Below are 7 crystals of space group P2_13. For each one, VASP 6.6.1 calculations at the LDA level give the maximum zone-centre phonon frequency without LO shift and formation energy shown.

```json
[
  {"crystal": "OsPb", "max. phonon at Γ, no LO shift (cm⁻¹)": 178.9, "formation energy (eV/atom)": 1.0388},
  {"crystal": "CoGe", "max. phonon at Γ, no LO shift (cm⁻¹)": 304.2, "formation energy (eV/atom)": -0.3403},
  {"crystal": "OsGe", "max. phonon at Γ, no LO shift (cm⁻¹)": 314.8, "formation energy (eV/atom)": 0.0717},
  {"crystal": "AlRu", "max. phonon at Γ, no LO shift (cm⁻¹)": 412.9, "formation energy (eV/atom)": -0.4686},
  {"crystal": "RuSi", "max. phonon at Γ, no LO shift (cm⁻¹)": 451.3, "formation energy (eV/atom)": -0.6693},
  {"crystal": "OsSi", "max. phonon at Γ, no LO shift (cm⁻¹)": 481.9, "formation energy (eV/atom)": -0.3964},
  {"crystal": "FeSi", "max. phonon at Γ, no LO shift (cm⁻¹)": 487.1, "formation energy (eV/atom)": -0.7118}
]
```

As the maximum zone-centre phonon frequency without LO shift rises, the formation energy tends to fall. OsGe does not fit this tendency: its maximum zone-centre phonon frequency without LO shift is higher than that of CoGe (314.8 cm⁻¹ against 304.2 cm⁻¹), yet its formation energy is higher, 0.0717 eV/atom against -0.3403 eV/atom.